Calculations with PBEsol in Quantum ESPRESSO gave the mean nearest-neighbour distance and surface energy of the 14 films with (110) faces listed here.

| crystal | crystal structure | film | mean nearest-neighbour distance (Å) | surface energy (J/m²) |
|---|---|---|---|---|
| InAlN2(110) | I-42d | 6.6 Å | 1.903 | 1.919 |
| ZrTi3N4(110) | P4/mmm | 8.6 Å | 2.036 | 1.433 |
| Al2CoNi(110) | P4/mmm | 6.0 Å | 2.420 | 2.086 |
| ZrHfN2(110) | P4/mmm | 9.0 Å | 2.199 | 1.686 |
| RuGe(110) | CsCl type | 6.4 Å | 2.544 | 1.607 |
| Ti2CuAg(110) | P4mm | 8.9 Å | 2.595 | 1.913 |
| GaP(110) | zinc blende | 7.7 Å | 2.331 | 0.876 |
| FeCo2NiB2(110) | Fmm2 | 7.2 Å | 2.022 | 2.826 |
| Nb2WMo2(110) | C2/m | 8.5 Å | 2.612 | 3.165 |
| TiAl(110) | P4/mmm | 6.0 Å | 2.764 | 1.885 |
| KTi2AlO6(110) | Amm2 | 4.3 Å | 1.835 | 0.596 |
| YSb(110) | rock salt | 10.8 Å | 3.013 | 1.191 |
| Fe2CoNi(110) | P4/mmm | 8.1 Å | 2.374 | 2.237 |
| Al3Cu(110) | P4/mmm | 3.9 Å | 2.608 | 1.343 |

No clear relation between mean nearest-neighbour distance and surface energy was seen in this table. Of the entries, 3 contain cobalt. Their mean surface energy was 2.383 J/m², compared with 1.601 J/m² for the others. The mean nearest-neighbour distance of Nb2WMo2(110) (2.612 Å) was close to that of Al3Cu(110) (2.608 Å). Their surface energy, however, was clearly different, at 3.165 J/m² and 1.343 J/m².